## Hydrogen interstitials in crystals that contain tin: maximum shift of a host atom and defect formation energy

What follows is a table of 11 hydrogen interstitials in crystals that contain tin, each given with its maximum shift of a host atom and defect formation energy. None of these figures was measured: they come from calculations with MACE-MPA-0, carried out in MACE 0.3.16.

| crystal | crystal structure | defect | max. shift of a host atom (Å) | defect formation energy (eV) |
|---|---|---|---|---|
| Si5GeSn2 | Pmm2 | H interstitial, cell of 33 atoms | 0.598 | 0.7 |
| Si3Ge10Sn3 | Imm2 | H interstitial, cell of 33 atoms | 0.524 | 0.8 |
| Ge7Sn | Pmm2 | H interstitial, cell of 33 atoms | 0.389 | 1.0 |
| MgZnSn2O6 | R3 | H interstitial, cell of 41 atoms | 0.373 | 0.1 |
| SiGe4SnN8 | R3m | H interstitial, cell of 29 atoms | 0.367 | 0.7 |
| CuSn | NiAs type | H interstitial, cell of 33 atoms | 0.362 | 0.6 |
| TiSn3O8 | Cmmm | H interstitial, cell of 25 atoms | 0.281 | −0.3 |
| ZrSnS4 | Imma | H interstitial, cell of 25 atoms | 0.222 | −0.3 |
| Si2GeSnC2 | P3m1 | H interstitial, cell of 25 atoms | 0.204 | 0.9 |
| Si5SnC6 | P3m1 | H interstitial, cell of 37 atoms | 0.192 | 0.9 |
| Ti2SnC | P6_3/mmc | H interstitial, cell of 33 atoms | 0.107 | 0.2 |

The defect formation energy does not appear to follow the maximum shift of a host atom in any recognisable way here. A mean maximum shift of a host atom of 0.168 Å is found for the 3 entries that contain carbon, compared with 0.390 Å for the rest. The largest maximum shift of a host atom in the table belongs to the H interstitial in Si5GeSn2 (0.598 Å), the smallest to the H interstitial in Ti2SnC (0.107 Å).